**Comparing effective electron mass, effective hole mass and minimum direct gap across crystals of three elements**

We use VASP with r2SCAN+rVV10 to calculate the effective electron mass, effective hole mass and minimum direct gap of 9 crystals of three elements. The table shows the results. Before these calculations, we relax the crystal structures with r2SCAN+D3(BJ). The mean atomic mass does not come from the calculations. It follows directly from the chemical formula.

```
crystal   structure  mean atomic mass (u)  electron mass (mₑ)  hole mass (mₑ)  minimum direct gap (eV)
WAsBr        P6_3mc                 112.9                0.50            1.85                    1.151
Ge3Sb2O9     P6_3/m                  43.2                1.08            1.51                    3.829
Bi4TeSe5         Cm                 135.8                0.14            0.34                    0.525
Mo4Se7S          Cm                  80.7                0.63            0.88                    1.473
MgSn3O4        I4mm                  55.6                0.46            0.92                    1.865
CdSnO2         P4mm                  65.8                0.34            0.73                    1.185
In2TeSe          Cm                 109.1                0.11            0.19                    0.672
MgSnO2         P4mm                  43.8                0.49            1.60                    2.414
Mo2Se3S       P-3m1                  76.8                0.64            1.00                    1.475
```

Crystals with a larger effective hole mass tend to have a larger effective electron mass as well. WAsBr does not follow this trend. Its effective hole mass is larger than that of Ge3Sb2O9 (1.85 mₑ against 1.51 mₑ), but its effective electron mass is smaller (0.50 mₑ against 1.08 mₑ).